### Crystals of space group Cm: band gap, lattice parameter a, longitudinal speed of sound and formation energy

Below are 8 crystals of space group Cm with their band gap, lattice parameter a, longitudinal speed of sound and formation energy, each calculated with PBE using CP2K 2026.2.

| crystal | band gap (eV) | a (Å) | longitudinal speed of sound (km/s) | formation energy (eV/atom) |
|---|---|---|---|---|
| SiGe3Pb2 | 0.000 | 14.34 | 3.5 | 0.20 |
| AlGaIn2Sb4 | 0.000 | 15.09 | 3.7 | −0.14 |
| Pb2SeS | 0.321 | 17.10 | 2.6 | −0.53 |
| Pb6TeSe3S2 | 0.324 | 17.41 | 2.5 | −0.51 |
| Pb6Te2Se3S | 0.342 | 17.63 | 2.4 | −0.49 |
| Ga3In2As2P3 | 0.366 | 13.58 | 4.9 | −0.33 |
| Al3In2SbAs4 | 0.481 | 14.07 | 4.7 | −0.34 |
| Cs2Sn4Br5Cl5 | 2.899 | 12.09 | 1.9 | −1.27 |

The highest longitudinal speed of sound belongs to Ga3In2As2P3, the lowest to Cs2Sn4Br5Cl5. Where the formation energy is higher, the longitudinal speed of sound is mostly higher as well. Compare SiGe3Pb2 and Ga3In2As2P3: the formation energy is 0.20 eV/atom against −0.33 eV/atom, the longitudinal speed of sound 3.5 km/s against 4.9 km/s, so SiGe3Pb2 combines a higher formation energy with a longitudinal speed of sound that is lower. Another pair runs against the tendency: Pb6Te2Se3S has the higher formation energy (−0.49 eV/atom, against −0.53 eV/atom for Pb2SeS) but the lower longitudinal speed of sound (2.4 km/s, against 2.6 km/s). Averaged over the 3 crystals that contain indium, the longitudinal speed of sound is 4.4 km/s. The remaining crystals average 2.6 km/s.